We use GPAW with PBEsol+D3(BJ) to calculate the electron affinity, ionisation energy and minimum direct gap of 7 films that contain nitrogen. The table shows the results. For the geometry, we rely on a prior relaxation with PBEsol.

| crystal | crystal structure | film | electron affinity (eV) | ionisation energy (eV) | minimum direct gap (eV) |
|---|---|---|---|---|---|
| NaLiH4N2(010) | Fdd2 | 6.3 Å | 1.628 | 3.89 | 2.26 |
| CaGeN2(110) | I-42d | 3.8 Å | 2.740 | 4.40 | 1.66 |
| Ga2AsN(11-20) | P3m1 | 3.6 Å | 3.193 | 5.24 | 2.05 |
| In2PN(11-20) | P3m1 | 3.8 Å | 3.502 | 5.28 | 1.88 |
| BaCSNCl(010) | P2_1/m | 9.1 Å | 1.757 | 5.71 | 4.01 |
| GaN(10-10) | wurtzite | 8.3 Å | 4.042 | 5.76 | 1.76 |
| Si3N4(0001) | P6_3/m | 5.8 Å | 3.880 | 6.23 | 2.35 |

As a rule, the table shows a larger electron affinity for crystals whose ionisation energy is higher. Compared with Ga2AsN(11-20), BaCSNCl(010) goes against the trend. It has a higher ionisation energy, 5.71 eV instead of 5.24 eV, and still its electron affinity of 1.757 eV is smaller than the 3.193 eV of Ga2AsN(11-20).

Si3N4(0001) has the highest ionisation energy in the table (6.23 eV), and NaLiH4N2(010) has the lowest ionisation energy (3.89 eV). The ionisation energy is almost the same for BaCSNCl(010) (5.71 eV) and GaN(10-10) (5.76 eV). Their electron affinities, 1.757 eV and 4.042 eV, are clearly different.